Below are calculated values for 11 crystals of space group I4/mmm. The table gives the shear modulus, elastic constant C13 and bulk modulus, computed with PBEsol in GPAW.

| crystal | shear modulus (GPa) | C13 (GPa) | bulk modulus (GPa) |
|---|---|---|---|
| Na2PtH4 | 13.4 | 14 | 25.53 |
| Li3BrCl2 | 22.0 | 19 | 33.49 |
| Li3Pd | 10.7 | 38 | 38.79 |
| Ag3IBr2 | 12.1 | 38 | 51.57 |
| Ca4P2O | 46.6 | 32 | 66.26 |
| PdBi2 | 20.4 | 50 | 67.81 |
| In3AsP2 | 37.2 | 36 | 81.20 |
| Ba2ZrO4 | 60.1 | 70 | 117.63 |
| Y2AlN3 | 120.7 | 96 | 165.21 |
| YSc2InN4 | 122.3 | 119 | 187.26 |
| Ti3MoC4 | 216.4 | 122 | 297.66 |

The shear modulus ranges from 10.7 GPa for Li3Pd to 216.4 GPa for Ti3MoC4. In general, a higher bulk modulus goes with a higher shear modulus.

Compare Li3Pd with Na2PtH4. The bulk modulus is 38.79 GPa for Li3Pd and 25.53 GPa for Na2PtH4. The shear modulus is 10.7 GPa for Li3Pd and 13.4 GPa for Na2PtH4, so it is lower for the crystal with the higher bulk modulus. Likewise, Ag3IBr2 and Li3BrCl2 run against the tendency. For Ag3IBr2, the bulk modulus is 51.57 GPa and the shear modulus is 12.1 GPa. For Li3BrCl2, the values are 33.49 GPa and 22.0 GPa. So Ag3IBr2 has the higher bulk modulus but the lower shear modulus.